The table lists lattice parameter a and longitudinal speed of sound for 12 crystals with the rock-salt structure, calculated with AM05 in Quantum ESPRESSO 7.5. The mean atomic mass is given by the formula rather than calculated.

```
crystal   a (Å)  mean atomic mass (u)  longitudinal speed of sound (km/s)
VC       4.1125                    31                              10.310
ScN      4.4708                    29                               9.896
ZrN      4.5521                    53                               8.052
TaC      4.4372                    96                               6.700
InN      4.6543                    64                               6.048
TaN      4.3721                    97                               5.890
ScAs     5.4148                    60                               5.775
ScSe     5.3975                    62                               5.299
CdO      4.7154                    64                               4.975
ScSb     5.8033                    83                               4.621
SnSe     5.9535                    99                               3.938
SnTe     6.2998                   123                               3.613
```

A larger lattice parameter a generally goes with a lower longitudinal speed of sound here, though not in every case. Not every pair fits. Although the lattice parameter a of ZrN is larger than that of TaN (4.5521 Å, 4.3721 Å), its longitudinal speed of sound, 8.052 km/s, is higher than the 5.890 km/s of TaN. ScN and TaC have nearly the same lattice parameter a (4.4708 Å and 4.4372 Å) but clearly different longitudinal speeds of sound (9.896 km/s and 6.700 km/s). No crystal in the table exceeds VC in longitudinal speed of sound (10.310 km/s), and none falls below SnTe (3.613 km/s).